# Results for crystals of space group R3m that contain sulfur: band gaps

I computed the band gaps for 10 crystals of space group R3m that contain sulfur with SCAN, using VASP 6.6.1, and collect the results in the following table. I took the crystal structures from earlier relaxations with PBE. The mean atomic mass is not a result of my calculations. It follows directly from the formula.

```
crystal     band gap (eV)  mean atomic mass (u)
LiBS2                 1.3                 20.47
ZnHg4Te3S2            0.0                131.47
ZnCd4Te3S2            0.4                 96.19
GeSnTeS               0.5                 87.75
ZnHgTeS               0.0                106.41
NbAu3Se3S             0.4                119.10
Ge4SnTe4S             0.6                 95.17
CdHgTeS               0.0                118.16
CdZnS2                1.7                 60.48
Cd5Te4S               0.5                110.45
```

In most cases, the crystal with the higher mean atomic mass has the smaller band gap. Not every pair follows this. For NbAu3Se3S the mean atomic mass is 119.10 u and for ZnHgTeS it is 106.41 u, so NbAu3Se3S has the higher mean atomic mass, yet the band gap of NbAu3Se3S, 0.4 eV, is larger than that of ZnHgTeS, 0.0 eV. The 7 crystals that contain tellurium have a mean band gap of 0.3 eV. For the others the mean is 1.1 eV.